# Calculated density of states near the Fermi level and substitution energy: oxygen-doped crystals

Here we have 14 oxygen-doped crystals, and for each one the table lists the density of states near the Fermi level and substitution energy, all calculated with r2SCAN in the unnamed code.

| crystal | crystal structure | defect | DOS within 0.4 eV of the Fermi level (states/eV per atom) | substitution energy (eV) |
|---|---|---|---|---|
| Al2PN | C222 | O-doped, +0.8% biaxial strain in the (110) plane, cell of 32 atoms | 0.066 | -3.382 |
| TaNbN2 | Imm2 | O-doped, cell of 32 atoms | 0.080 | -0.841 |
| B13C2 | R-3m | O-doped, cell of 60 atoms | 0.125 | 0.038 |
| Ti6C5N | C2/m | O-doped, cell of 36 atoms | 0.226 | -3.983 |
| Nb4N5 | I4/m | O-doped, cell of 36 atoms | 0.240 | -1.942 |
| Zr2CN | Pmmm | O-doped, +3% biaxial strain in the (100) plane, cell of 32 atoms | 0.256 | -1.761 |
| Zr8CN7 | C2/m | O-doped, cell of 32 atoms | 0.295 | -1.606 |
| Zr5HfN6 | P2/m | O-doped, cell of 24 atoms | 0.319 | -1.301 |
| ZrHf3Nb4N8 | P-6m2 | O-doped, cell of 32 atoms | 0.349 | -1.194 |
| ZrHfTiN3 | Imm2 | O-doped, cell of 30 atoms | 0.385 | -1.591 |
| TaWN2 | Pmm2 | O-doped, cell of 24 atoms | 0.415 | -0.027 |
| Nb4CN2 | I-4m2 | O-doped, cell of 35 atoms | 0.427 | -1.190 |
| Zr6CN3 | R3 | O-doped, cell of 30 atoms | 0.486 | -2.071 |
| WN | wurtzite | O-doped, cell of 36 atoms | 0.608 | -1.966 |

As for substitution energy and density of states near the Fermi level, I can't see a clear link between them in these numbers. Now O-doped Nb4N5 and O-doped WN are almost equal in substitution energy, -1.942 eV and -1.966 eV, yet their density of states near the Fermi level differs clearly, 0.240 states/eV per atom against 0.608 states/eV per atom.

Here we treat the defects as neutral, and the energies assume atoms are exchanged with the pure elements.